Here we turn to 13 crystals that contain sulfur. Their elastic constant C44, transverse speed of sound, density and elastic constant C11, as listed in the table, come from calculations with r2SCAN+D3(BJ) performed in GPAW 26.7.0.

| crystal | structure | C44 (GPa) | transverse speed of sound (km/s) | density (g/cm³) | C11 (GPa) |
|---|---|---|---|---|---|
| ZnS | zinc blende | 52 | 2.95 | 4.22 | 112.2 |
| Zn2SeS | P-4m2 | 47 | 2.63 | 4.86 | 129.9 |
| Li2S | antifluorite | 38 | 4.64 | 1.68 | 89.3 |
| LiInS2 | I-42d | 28 | 2.26 | 3.45 | 53.0 |
| Zn4TeS3 | P3m1 | 26 | 2.62 | 4.75 | 117.4 |
| CdS | zinc blende | 26 | 1.87 | 4.81 | 76.0 |
| Cd2SeS | P-4m2 | 23 | 1.72 | 5.25 | 85.9 |
| Zn3HgSe2S2 | P3m1 | 22 | 2.12 | 5.76 | 101.6 |
| ZnHgS2 | P6_3mc | 20 | 1.90 | 6.16 | 92.3 |
| CdS | wurtzite | 14 | 1.84 | 4.80 | 86.5 |
| ZnCd2Te2S | P3m1 | 14 | 1.59 | 5.51 | 63.4 |
| ZnHg2Te2S | P3m1 | 13 | 1.32 | 7.08 | 59.9 |
| Rb2S | antifluorite | 7 | 1.61 | 2.94 | 30.9 |

Broadly speaking, transverse speed of sound and elastic constant C44 move together: the crystals whose transverse speed of sound is higher mostly show a higher elastic constant C44. Counter to this trend, the transverse speed of sound of Zn3HgSe2S2 (2.12 km/s) is higher than that of CdS (zinc blende) (1.87 km/s), and yet the elastic constant C44 of Zn3HgSe2S2 (22 GPa) is lower than that of CdS (zinc blende) (26 GPa). Of the crystals listed, Li2S has the highest transverse speed of sound, at 4.64 km/s, and ZnHg2Te2S the lowest, at 1.32 km/s. Similar as they are in transverse speed of sound (2.63 km/s for Zn2SeS, 2.62 km/s for Zn4TeS3), these two crystals are far apart in elastic constant C44 (47 GPa and 26 GPa). Not all of these crystals need exist outside of calculation. Results of this kind leave open whether they can be made.